### Crystals that contain yttrium and their band gaps

The table lists the band gaps of 8 crystals that contain yttrium, as calculated with LDA in Quantum ESPRESSO 7.5. The crystal structures had previously been relaxed with PBE. No calculation is involved in the mean atomic mass, which is given by the formula of each crystal.

```
crystal,mean atomic mass (u),band gap (eV)
YScAlN3 (C2/m),33.8,0.299
YIn5N6 (C2/m),62.3,0.000
YScO3 (P6_3/mmc),36.4,3.096
YTi3N4 (Pm-3m),36.1,0.000
LaYSc2O6 (P4/mmm),41.4,2.524
LaYGa2O6 (P4/mmm),46.3,2.945
YGa5N6 (C2/m),43.5,0.985
YCo3B2 (P6/mmm),47.9,0.000
```

YScO3 and YTi3N4 are nearly alike in mean atomic mass (36.4 u and 36.1 u) yet differ clearly in band gap (3.096 eV and 0.000 eV). No clear relation between the mean atomic mass and the band gap is apparent in this table. Crystals that contain oxygen, 3 in number, average 2.855 eV in band gap, while the remaining crystals average 0.257 eV.

It is usual for LDA to give band gaps smaller than the measured values. The ability to make all of these crystals is not demonstrated by such calculations, and some of them are known only on paper.